Computed surface energy and mean nearest-neighbour distance for films that contain magnesium

Listed here are 12 films that contain magnesium with their surface energy and mean nearest-neighbour distance, calculated with SevenNet-0 in SevenNet 0.13.0.

```
crystal           crystal structure    film  surface energy (J/m²)  mean nearest-neighbour distance (Å)
K2MgCl4(100)                 I4/mmm   9.8 Å                    0.2                                 2.68
Mg2Cd3Te5(11-20)                R3m   6.9 Å                    0.2                                 2.79
MgHgSe2(11-20)                  R3m   8.6 Å                    0.3                                 2.57
MgZn4S5(11-20)                  R3m   3.9 Å                    0.4                                 2.29
MgZn3S4(100)                 Pmn2_1   7.7 Å                    0.5                                 2.32
Mg2Cd(001)                     Cmcm  10.1 Å                    0.5                                 3.05
Mg2Sn(110)             antifluorite   7.1 Å                    0.6                                 2.93
Mg2ZnO3(010)                   Immm   8.5 Å                    0.8                                 2.11
MgZn2O3(010)                   Imm2   9.7 Å                    0.9                                 1.95
Mg3NiC4(010)                   Immm   6.5 Å                    1.0                                 1.74
MgSiN2(11-20)                   R3m   4.6 Å                    1.2                                 1.77
MgZnO2(11-20)                  R-3m   4.6 Å                    1.9                                 2.07
```

The surface energy tends to be lower in crystals whose mean nearest-neighbour distance is larger. Compare Mg2Cd(001) and K2MgCl4(100). The mean nearest-neighbour distance is 3.05 Å for Mg2Cd(001) and 2.68 Å for K2MgCl4(100). The surface energy of Mg2Cd(001), 0.5 J/m², is nevertheless higher than that of K2MgCl4(100), 0.2 J/m². The largest mean nearest-neighbour distance in the table is that of Mg2Cd(001), 3.05 Å. The smallest is that of Mg3NiC4(010), 1.74 Å.